## Calculated ionisation energy, electron affinity and minimum direct gap of films with (11-20) faces that contain germanium

The table below lists the ionisation energy, electron affinity and minimum direct gap of 13 films with (11-20) faces that contain germanium, all calculated with PBE in VASP 6.6.1.

<table>
<tr><th>crystal</th><th>crystal structure</th><th>film</th><th>ionisation energy (eV)</th><th>electron affinity (eV)</th><th>minimum direct gap (eV)</th></tr>
<tr><td>Ge2SnTe2Se(11-20)</td><td>P3m1</td><td>6.3 Å</td><td>4.8</td><td>4.236</td><td>0.82</td></tr>
<tr><td>CsGeBr3(11-20)</td><td>R3m</td><td>4.0 Å</td><td>5.7</td><td>2.799</td><td>2.94</td></tr>
<tr><td>ZnGeO3(11-20)</td><td>R3c</td><td>7.6 Å</td><td>7.2</td><td>5.663</td><td>1.60</td></tr>
<tr><td>Ge3C(11-20)</td><td>–</td><td>7 Å, Ge at the surface</td><td>4.5</td><td>4.274</td><td>0.49</td></tr>
<tr><td>GeSn2C(11-20)</td><td>R3m</td><td>6.0 Å</td><td>4.3</td><td>4.172</td><td>0.37</td></tr>
<tr><td>ZnGeSeC(11-20)</td><td>R3m</td><td>3.5 Å</td><td>5.2</td><td>3.588</td><td>1.82</td></tr>
<tr><td>Si5Ge(11-20)</td><td>P3m1</td><td>7.8 Å, H-capped</td><td>4.7</td><td>3.487</td><td>1.24</td></tr>
<tr><td>GeSn4C3(11-20)</td><td>P3m1</td><td>3.8 Å</td><td>4.8</td><td>4.133</td><td>0.63</td></tr>
<tr><td>Ge5Sn(11-20)</td><td>P3m1</td><td>6.3 Å, H-capped</td><td>4.7</td><td>3.719</td><td>1.26</td></tr>
<tr><td>ZnGeAsP(11-20)</td><td>R3m</td><td>4.0 Å</td><td>5.5</td><td>4.351</td><td>1.22</td></tr>
<tr><td>Ge(11-20)</td><td>P6_3/mmc</td><td>4.0 Å, H-capped</td><td>5.4</td><td>2.771</td><td>2.94</td></tr>
<tr><td>SiGe(11-20)</td><td>P-3m1</td><td>5.9 Å, H-capped</td><td>5.1</td><td>3.161</td><td>2.20</td></tr>
<tr><td>GeSn4Te4Se(11-20)</td><td>R3m</td><td>8.8 Å</td><td>4.6</td><td>3.987</td><td>0.75</td></tr>
</table>

- Of all the crystals here, ZnGeO3(11-20) has the largest electron affinity (5.663 eV) and Ge(11-20) the smallest (2.771 eV).
- Look down the table and a trend appears: crystals whose minimum direct gap is larger usually have an electron affinity that is smaller.
- Not every crystal fits. ZnGeO3(11-20) has a minimum direct gap of 1.60 eV and GeSn4C3(11-20) one of 0.63 eV, so the minimum direct gap of ZnGeO3(11-20) is larger. Yet the electron affinity of ZnGeO3(11-20) is larger: 5.663 eV against 4.133 eV.
- Likewise, ZnGeAsP(11-20) has a larger minimum direct gap than GeSn2C(11-20) (1.22 eV and 0.37 eV respectively), yet its electron affinity is larger: 4.351 eV, compared with 4.172 eV for GeSn2C(11-20).
- The 3 crystals that contain zinc have a mean electron affinity of 4.534 eV, compared with 3.674 eV for the rest.